### Calculated band gaps of crystals of space group P2_1/m

GPAW 26.7.0 was used with PBE to calculate the band gaps of 15 crystals of space group P2_1/m. The table gives the results. Before these calculations, the structures had been relaxed with PBE+D3(BJ). The mean atomic mass comes from the formula alone. No calculation is needed for it.

```
crystal,band gap (eV),mean atomic mass (u)
WMoTe4,0.000,131.7
BiSbSe2I2,1.255,123.7
WMoTe2Se2,0.000,115.5
Pt2Se3S,0.000,109.9
BiSbSe2Br2,1.236,108.1
ZrHfTeSe3,0.000,105.7
WMoSe4,0.000,99.3
ZrSnTeSe3,0.000,95.7
BiSbSe2Cl2,1.390,93.3
HfS3,1.015,68.7
WMoS4,0.000,68.0
CdSnO2,0.471,65.8
ZnSnO2,0.875,54.0
ZrS3,1.023,46.9
TiS3,0.240,36.0
```

The mean atomic mass and the band gap are not clearly related here. Split the table in two. The 3 crystals that contain antimony average 1.294 eV in band gap. The others average 0.302 eV. Compare Pt2Se3S and BiSbSe2Br2. Their mean atomic mass is close, at 109.9 u and 108.1 u. Their band gap is far apart, at 0.000 eV and 1.236 eV.